Table of density of states near the Fermi level, mean nearest-neighbour distance and density: crystals of space group P4/mmm that contain rhodium

Listed here are the density of states near the Fermi level, mean nearest-neighbour distance and density of 10 crystals of space group P4/mmm that contain rhodium, as obtained from LDA calculations run in SIESTA. The mean atomic mass is given by the formula of each crystal and was not computed.

```
crystal  DOS within 0.2 eV of the Fermi level (states/eV per atom)  mean nearest-neighbour distance (Å)  mean atomic mass (u)  density (g/cm³)
Al2NiRh                                                      0.401                                2.491                  53.9            7.356
Al2CoRh                                                      0.342                                2.498                  54.0            7.470
Al4CuRh                                                      0.457                                2.509                  45.7            4.712
AlCuRh2                                                      0.985                                2.534                  74.1            9.819
Al2PtRh                                                      0.395                                2.592                  88.0           10.812
TiAlRh2                                                      0.805                                2.603                  70.2            8.579
VRh                                                          1.051                                2.614                  76.9            9.871
Pt3Rh                                                        1.863                                2.700                 172.0           19.867
RhW                                                          0.462                                2.713                 143.4           16.719
TaRh                                                         0.720                                2.751                 141.9           15.672
```

If one sorts the crystals by mean nearest-neighbour distance, the mean atomic mass mostly increases along with it: a larger mean nearest-neighbour distance tends to come with a higher mean atomic mass. Compare TaRh with Pt3Rh. The mean nearest-neighbour distance of TaRh is larger (2.751 Å against 2.700 Å), while its mean atomic mass is lower (141.9 u against 172.0 u), contrary to the tendency. No crystal in the table exceeds the mean nearest-neighbour distance of TaRh, which is 2.751 Å, and none falls below that of Al2NiRh, which is 2.491 Å. LDA usually gives volumes slightly smaller than measured, and so densities slightly too high.